### Distance to the site's neighbours and change in volume per atom across point defects in crystals that contain oxygen

We calculated the distance to the site's neighbours and change in volume per atom of 9 point defects in crystals that contain oxygen with PBEsol, using VASP, and collected the results in the table below.

```
crystal    crystal structure                      defect  mean distance to neighbours (Å)  change in volume (%)
GeSnO4                  Cmmm                    12.5% Ta                           1.9956                   2.4
YTaO4                   P2_1  La-doped, cell of 24 atoms                           2.4148                   1.6
W3MoO12                 P4mm  Nb-doped, cell of 32 atoms                           1.9202                   0.9
ScInO3                   R-3                    16.7% Cl                           2.8486                  18.6
Cr2CdO4               spinel  Al-doped, cell of 28 atoms                           1.8413                  -3.2
ScAlCO                  R-3m  As-doped, cell of 32 atoms                           2.2973                   3.7
Y2AgAuO4               P-6m2  Sn-doped, cell of 32 atoms                           2.2073                  -0.4
TiSi3O8                 Immm   N-doped, cell of 36 atoms                           1.8566                   0.7
LaNbSi2O8              I-4m2  In-doped, cell of 36 atoms                           1.9829                   3.5
```

ScInO3 with 16.7% Cl has the largest distance to the site's neighbours in the table, at 2.8486 Å. Al-doped Cr2CdO4 has the smallest distance to the site's neighbours, at 1.8413 Å. Crystals with a larger change in volume per atom tend to have a larger distance to the site's neighbours as well. Compare Nb-doped W3MoO12 and Sn-doped Y2AgAuO4. The change in volume per atom is 0.9 % for Nb-doped W3MoO12 and -0.4 % for Sn-doped Y2AgAuO4, so Nb-doped W3MoO12 has the larger change in volume per atom. Still, its distance to the site's neighbours of 1.9202 Å is smaller than the 2.2073 Å of Sn-doped Y2AgAuO4.